# Crystals that contain copper: volume per atom, electron mean free path at 300 K, Fermi velocity and electron–phonon coupling constant

Below are the volume per atom, electron mean free path at 300 K, Fermi velocity and electron–phonon coupling constant of 16 crystals that contain copper. None of these numbers are measured. They come from PBEsol calculations done in the unnamed plane-wave code.

```
crystal,structure,volume per atom (Å³),electron mean free path at 300 K (nm),mean Fermi velocity (×10⁵ m/s),electron–phonon coupling λ
CuRh,Pmmn,12.6,4,2.41,0.406
Nb3Cu,Cmmm,16.1,5,4.33,0.608
NbAlCuRh,P4mm,14.0,5,4.05,0.578
Cu2Ru,Immm,12.2,5,3.65,0.415
CuMo,P4/mmm,13.3,6,5.66,0.518
CuMo3,Cu3Au type,14.3,7,6.25,0.470
In2CuAg,P-3m1,20.1,10,10.42,0.534
CuPt3,Cu3Au type,14.2,11,4.05,0.327
Cu3Rh,Cmmm,12.0,11,3.88,0.264
CuPt,I4_1/amd,13.4,12,2.86,0.187
Cu3Si,I4/mmm,11.5,17,8.89,0.235
AlCu3,Pmmm,12.0,20,10.12,0.234
ZnCu,Pmma,12.3,21,11.53,0.261
NiCu3,P-6m2,11.0,27,5.46,0.128
Cu3Pt,Pmmm,12.4,31,6.65,0.120
NiCu3,Pmmm,11.0,31,4.76,0.091
```

If you compare electron mean free paths at 300 K and electron–phonon coupling constants, the crystals with the longer electron mean free paths at 300 K mostly have the smaller electron–phonon coupling constants. The trend does not hold everywhere. In2CuAg has a longer electron mean free path at 300 K than CuRh (10 nm vs. 4 nm), and still its electron–phonon coupling constant (0.534) is larger than that of CuRh (0.406). A similar case is ZnCu against CuPt. The electron mean free path at 300 K of ZnCu is longer (21 nm versus 12 nm), but its electron–phonon coupling constant of 0.261 is larger than the 0.187 of CuPt.